Calculated Young's modulus and density of crystals that contain oxygen

The table lists the Young's modulus and density of 12 crystals that contain oxygen, calculated with SevenNet-l3i5 in SevenNet 0.13.0.

| crystal | Young's modulus (GPa) | density (g/cm³) |
|---|---|---|
| LaScAl2O6 (Fm-3m) | 288.49 | 5.320 |
| Sr2ZrTiO6 (Fm-3m) | 219.38 | 5.060 |
| TaIrO4 (Cmmm) | 216.91 | 10.559 |
| Y2TiAlO6 (P4/mmm) | 202.88 | 5.259 |
| YTaO4 (Cmmm) | 190.01 | 6.764 |
| NiSnO3 (R3c) | 178.61 | 6.562 |
| CaHfSO2 (P4/mmm) | 159.86 | 5.454 |
| Ga3InCd2O8 (R-3m) | 135.32 | 6.402 |
| Ti2SnPb3O9 (Pmm2) | 77.99 | 7.391 |
| Y4AsClO4 (C2/m) | 76.82 | 4.830 |
| Lu2Pb2O7 (C2/m) | 54.08 | 7.785 |
| Cd2ClOF (Cmme) | 19.09 | 4.073 |

The data give no indication of a systematic dependence of the density on the Young's modulus. For Sr2ZrTiO6 and TaIrO4, the Young's modulus differs only slightly (219.38 GPa against 216.91 GPa), whereas the density differs considerably (5.060 g/cm³ against 10.559 g/cm³).